### Computed minimum optical phonon frequency, formation energy, maximum zone-centre phonon frequency without LO shift and volume per atom in crystals that contain lithium

Here we consider 14 crystals that contain lithium and report their minimum optical phonon frequency, formation energy, maximum zone-centre phonon frequency without LO shift and volume per atom, which were calculated at the MACE-MPA-0 level with MACE.

| crystal | min. optical phonon at Γ (cm⁻¹) | formation energy (eV/atom) | max. phonon at Γ, no LO shift (cm⁻¹) | volume per atom (Å³) |
|---|---|---|---|---|
| KLiTe2H2 (Pm) | 33.2 | -0.497 | 2073.6 | 28.858 |
| LiSiPb (P6_3/mmc) | 35.8 | 0.143 | 264.2 | 21.705 |
| NaLiTa2S6 (R3) | 61.7 | -0.915 | 456.0 | 20.956 |
| Li2YScS4 (C2/m) | 106.2 | -1.809 | 319.0 | 19.267 |
| Li2AgSn (F-43m) | 117.5 | -0.376 | 321.2 | 17.793 |
| Li5SbO (F-43m) | -50.7 | -0.883 | 775.4 | 17.153 |
| Li4In2CoCu (R3m) | 70.0 | -0.118 | 384.0 | 15.566 |
| LiInPb2O6 (Pmm2) | -62.5 | -1.172 | 599.6 | 15.547 |
| Li2GaBiO4 (P-3m1) | -146.1 | -1.541 | 833.5 | 14.165 |
| LiSnNO (Pca2_1) | 95.0 | -0.984 | 648.7 | 13.499 |
| Li2SnO3 (Cmc2_1) | 94.7 | -1.904 | 627.0 | 12.437 |
| Li2SiPbO4 (P3_121) | -38.3 | -2.283 | 859.9 | 12.145 |
| LiLaRu2O6 (Imm2) | 75.8 | -1.847 | 593.1 | 11.657 |
| Li2MgSi2O6 (R-3) | 85.9 | -2.499 | 1016.6 | 10.686 |

In terms of formation energy, the table spans from Li2MgSi2O6, at -2.499 eV/atom, up to LiSiPb, at 0.143 eV/atom. In most cases, a crystal with a larger volume per atom than another also has a higher formation energy.

Among the departures from this tendency is NaLiTa2S6. Its volume per atom of 20.956 Å³ exceeds the 15.566 Å³ of Li4In2CoCu, whereas its formation energy (-0.915 eV/atom) is lower than the -0.118 eV/atom found for Li4In2CoCu. Another exception is found in Li2YScS4 and LiSnNO. Here Li2YScS4 has the larger volume per atom, 19.267 Å³ against 13.499 Å³ for LiSnNO, while its formation energy of -1.809 eV/atom is lower than that of LiSnNO, which is -0.984 eV/atom. For the 8 entries that contain oxygen, the mean formation energy comes to -1.639 eV/atom. The other entries average -0.595 eV/atom.

The table reports imaginary phonon frequencies as negative numbers. Wherever such a value appears, the structure is not stable in the form that was computed.